# Crystals that contain gallium, with formation energy and lattice thermal conductivity at 300 K

Given below are formation energy and lattice thermal conductivity at 300 K of 7 crystals that contain gallium, as calculated with PBEsol using the unnamed plane-wave code. The mean atomic mass column is fixed by composition and is not a result of the calculations.

\begin{tabular}{lrrr}
\hline
crystal & formation energy (eV/atom) & mean atomic mass (u) & lattice thermal conductivity at 300 K (W/(m K)) \\
\hline
Al2Ga2InN5 (Imm2) & -0.7763 & 37.83 & 74 \\
GaN (P4\_2/mnm) & -0.5309 & 41.87 & 139 \\
Ga3AsP2 (P-4m2) & -0.3716 & 57.67 & 34 \\
GaAs (Pa-3) & -0.1940 & 72.32 & 12 \\
GaAs (zinc blende) & -0.3164 & 72.32 & 38 \\
AlGa3Sb4 (P3m1) & -0.1082 & 90.40 & 24 \\
Ga3In5Sb8 (I-4m2) & -0.0654 & 109.83 & 9 \\
\hline
\end{tabular}

The formation energy ranges from -0.7763 eV/atom for Al2Ga2InN5 to -0.0654 eV/atom for Ga3In5Sb8. A higher mean atomic mass mostly goes with a higher formation energy here.